Density and volume per atom for a set of crystals that contain oxygen

For 15 crystals that contain oxygen, the density and volume per atom were calculated with PET-MAD-S 1.6 using UPET. The results are given in the table. The mean atomic mass in the table is determined by the composition alone and is not an output of the calculations.

```
crystal    structure  density (g/cm³)  volume per atom (Å³)  mean atomic mass (u)
BaTaO3      P6_3/mmc            8.393                  14.5                 73.26
Ba2ZnWO6       Fm-3m            7.676                  13.4                 61.99
Sn2OF2      P4_2/nmc            5.622                  17.2                 58.28
LaGaO3          Pnma            7.227                  11.8                 51.33
NaTaO3           R3c            7.081                  11.8                 50.39
HfTiO4         P-4m2            7.632                  10.5                 48.39
Sr2TiNbO6      Fm-3m            5.447                  12.6                 41.20
RbScO2          R-3m            4.587                  14.7                 40.61
Zr2TiGeO8        I-4            5.624                  10.6                 35.91
Zr2SiGeO8        I-4            5.600                  10.2                 34.26
LiNbO3          R-3c            4.629                  10.6                 29.57
V2O5            Pbam            3.104                  13.9                 25.98
Al6MoO12         R-3            4.346                   9.0                 23.68
Sc2Si2O7        C2/m            3.382                  11.5                 23.46
AlHO2           Pnnm            3.611                   6.9                 15.00
```

Of the crystals in the table, BaTaO3 has the highest density (8.393 g/cm³) and V2O5 the lowest density (3.104 g/cm³). In general, the mean atomic mass is higher where the density is higher. Although the density of HfTiO4 (7.632 g/cm³) is higher than that of Sn2OF2 (5.622 g/cm³), the mean atomic mass of HfTiO4 (48.39 u) is lower than that of Sn2OF2 (58.28 u). The heavier atoms of Sn2OF2 do not make it denser than HfTiO4, because its volume per atom of 17.2 Å³ is sufficiently larger than the 10.5 Å³ of HfTiO4. A similar density does not imply a similar mean atomic mass, as seen for Sn2OF2 (5.622 g/cm³, 58.28 u) and Zr2SiGeO8 (5.600 g/cm³, 34.26 u).